Calculated mean nearest-neighbour distance and surface energy for films that contain niobium

The table lists mean nearest-neighbour distance and surface energy for 10 films that contain niobium. All values were calculated with MACE-MPA-0 in MACE.

```
crystal         crystal structure    film  mean nearest-neighbour distance (Å)  surface energy (J/m²)
ZrNb2CN2(001)              I4/mmm  13.3 Å                                2.202                   0.84
TaNbCS(010)                  Imm2   9.5 Å                                2.267                   1.54
TiNbSi4(001)                 C2/m   7.2 Å                                2.462                   1.89
LuNbO4(001)                  P2_1   5.3 Å                                2.012                   2.06
NbCo3(111)             Cu3Au type   6.2 Å                                2.537                   2.27
TaNb2N3(010)                 Amm2   5.9 Å                                2.113                   2.46
TiNbCN(11-20)                 R3m   6.2 Å                                2.050                   2.55
Nb3W2Mo(11-20)               P3m1   6.8 Å                                2.728                   2.62
Ti3NbCN3(010)                  Cm   7.5 Å                                2.048                   2.63
Nb2W3(010)                   Fmmm   6.8 Å                                2.736                   2.80
```

The surface energy does not follow the mean nearest-neighbour distance in any clear way. The largest mean nearest-neighbour distance belongs to Nb2W3(010) (2.736 Å), and the smallest mean nearest-neighbour distance to LuNbO4(001) (2.012 Å).